Crystals of space group P4/mmm that contain oxygen: minimum optical phonon frequency and density from calculation

For each of 7 crystals of space group P4/mmm that contain oxygen, the following table gives the minimum optical phonon frequency and density as calculated with PBE in VASP.

| crystal | min. optical phonon at Γ (cm⁻¹) | density (g/cm³) |
|---|---|---|
| RbLaHf2O6 | -69.7 | 7.9 |
| La2ScAlO6 | -113.2 | 6.0 |
| Na2TaBiO6 | -141.7 | 6.5 |
| TaO2F | -143.7 | 6.2 |
| WSeO2 | -194.7 | 6.7 |
| ZrHfGe2O6 | -260.2 | 6.1 |
| LaTaPb2O6 | -328.7 | 8.3 |

No clear relation between the minimum optical phonon frequency and the density is apparent in this table. For the phonon frequencies tabulated here, negative values correspond to imaginary modes. Such modes indicate that this form of the structure is not stable.